# Crystals of space group P4/mmm that contain nitrogen, calculated Poisson's ratio, elastic constant C12 and shear modulus

This table holds calculated Poisson's ratio, elastic constant C12 and shear modulus of 10 crystals of space group P4/mmm that contain nitrogen. Method: MACE-MPA-0, program: MACE. Mean atomic masses come from the formulas, not from the calculations.

| crystal | Poisson's ratio | mean atomic mass (u) | C12 (GPa) | shear modulus (GPa) |
|---|---|---|---|---|
| TiAlN2 | 0.25 | 25.72 | 120.76 | 142.9 |
| Li5TiAs2N | 0.20 | 27.38 | 21.94 | 36.7 |
| Li5ZrAs2N | 0.24 | 32.20 | 29.09 | 40.8 |
| Li5HfAs2N | 0.23 | 41.89 | 25.07 | 48.7 |
| ZrVCN | 0.27 | 42.05 | 213.91 | 147.2 |
| ZrRuN2 | 0.38 | 55.08 | 240.32 | 70.8 |
| LuMgNO | 0.19 | 57.32 | 49.42 | 140.6 |
| Ba3CaN2O | 0.30 | 70.87 | 24.53 | 22.3 |
| Zr2Ta2PC2N | 0.27 | 76.67 | 214.42 | 127.0 |
| La2PN | 0.25 | 80.70 | 68.01 | 52.1 |

- A higher elastic constant C12 is mostly found in crystals whose shear modulus is higher.
- The trend fails for TiAlN2 against ZrRuN2. Shear modulus: 142.9 GPa and 70.8 GPa. Elastic constant C12: 120.76 GPa and 240.32 GPa. So TiAlN2 has the higher shear modulus, yet its elastic constant C12 is lower.
- ZrRuN2 has the highest elastic constant C12 in the table, 240.32 GPa, and Li5TiAs2N the lowest, 21.94 GPa.